Distance to the site's neighbours and change in volume per atom of gold-doped crystals

This table holds calculated values for 13 gold-doped crystals. It gives their distance to the site's neighbours and change in volume per atom. rVV10 in the unnamed code was used.

\begin{tabular}{lrrrr}
\hline
crystal & crystal structure & defect & mean distance to neighbours (Å) & change in volume (\%) \\
\hline
Sb2Te3 & R-3m & Au-doped, cell of 35 atoms & 3.00 & -1.847 \\
SnS2 & CdI2 type & Au-doped, cell of 27 atoms & 2.58 & -1.754 \\
HgO & Pnma & Au-doped, cell of 32 atoms & 2.07 & -1.189 \\
InSe & P-6m2 & Au-doped, cell of 32 atoms & 2.63 & -0.944 \\
GeBi2Te4 & R3m & Au-doped, cell of 28 atoms & 2.75 & -0.512 \\
GaSe & P-6m2 & Au-doped, cell of 32 atoms & 2.55 & -0.193 \\
HfS2 & CdI2 type & Au-doped, cell of 27 atoms & 2.59 & -0.179 \\
GeSb2Te3S & R3m & Au-doped, cell of 28 atoms & 2.70 & -0.083 \\
Sb2S3 & Pnma & Au-doped, cell of 40 atoms & 2.57 & -0.023 \\
PbSeO3 & P2\_1/m & Au-doped, cell of 30 atoms & 2.83 & 0.305 \\
TiSe2 & CdI2 type & Au-doped, cell of 27 atoms & 2.70 & 0.389 \\
Nb2PdSe2S4 & C2/m & Au-doped, cell of 45 atoms & 2.48 & 0.507 \\
MoTe2 & P6\_3/mmc & Au-doped, cell of 24 atoms & 2.96 & 2.228 \\
\hline
\end{tabular}

The largest value of the distance to the site's neighbours is 3.00 Å, for Au-doped Sb2Te3. The smallest is 2.07 Å, for Au-doped HgO. In this table, the change in volume per atom does not follow the distance to the site's neighbours in any clear way. Au-doped SnS2 and Au-doped Sb2S3 are close in distance to the site's neighbours (2.58 Å and 2.57 Å). They are far apart in change in volume per atom (-1.754 % and -0.023 %).